**Crystals that contain arsenic: calculated density, shear modulus and Debye temperature**

We calculated the density, shear modulus and Debye temperature of 8 crystals that contain arsenic with GFN1-xTB as implemented in tblite 0.8.0, and the table that follows reports the values obtained.

```
crystal	structure	density (g/cm³)	shear modulus (GPa)	elastic Debye temperature (K)
Al4In3As3P4	R3m	4.07	22	270.9
Al3Ga2InAs4P2	P1	4.25	24	280.0
Al4GaAs5	Cm	4.15	28	309.9
Al3Ga2As4P	R3m	4.10	31	324.6
Al3GaAs3P	R3m	3.83	31	337.8
B8SbAsP6	Amm2	3.86	125	801.3
B4AsP3	I-42m	3.58	133	866.4
B6AsN5	Cm	4.06	238	1305.5
```

The shear modulus and the Debye temperature broadly rise together: crystals whose shear modulus is higher usually also have a higher Debye temperature. At the upper end of the Debye temperature values stands B6AsN5 with 1305.5 K, and at the lower end stands Al4In3As3P4 with 270.9 K. Averaged over the 3 crystals that contain boron, the Debye temperature comes to 991.1 K, compared with 304.6 K for the others.